Gap between filled and empty levels and maximum atomic spin moment of point defects in crystals that contain arsenic

Here we consider 12 point defects in crystals that contain arsenic and report their gap between filled and empty levels and maximum atomic spin moment, which were calculated at the LAK level with VASP. Before these calculations, the crystal structures had been relaxed with r2SCAN.

```
crystal      crystal structure                                            defect  gap between filled and empty levels (eV)  max. spin moment of an atom (μB)
Na6AsPS8                   P-4  As-on-S antisite (next to 1 P), cell of 32 atoms                                      0.89                              0.36
CdAs2                   I4_122                        Pb-doped, cell of 24 atoms                                      0.24                              0.36
Mg4AsBr3Cl2              P-62m                         S-doped, cell of 30 atoms                                      1.50                              0.33
ScAsO4                I4_1/amd                  H interstitial, cell of 37 atoms                                      1.58                              0.26
Ta2Nb2AsP3                  Cm        Ta vacancy (next to 6 P), cell of 23 atoms                                      0.00                              0.18
AlGa2AsP2                 P3m1                      As vacancy, cell of 23 atoms                                      0.04                              0.16
K3Ag3As2                  R-3m                        Si-doped, cell of 32 atoms                                      0.00                              0.16
MgSiAs2                  I-42d               Mg-on-Si antisite, cell of 32 atoms                                      0.00                              0.15
BeSnAs2                  I-42d                      As vacancy, cell of 31 atoms                                      0.31                              0.14
Al8SbAs7                    C2                        Pb-doped, cell of 32 atoms                                      0.26                              0.13
Al4SbAs2P                   Pm                       P vacancy, cell of 31 atoms                                      0.28                              0.10
Al3GaAs2P2                  Pm       As vacancy (next to 4 Al), cell of 31 atoms                                      0.39                              0.07
```

Knowing the maximum atomic spin moment of a crystal in this set says little about its gap between filled and empty levels. If we separate the 4 crystals that contain aluminium from the rest, their mean maximum atomic spin moment is 0.12 μB, against 0.24 μB for the others.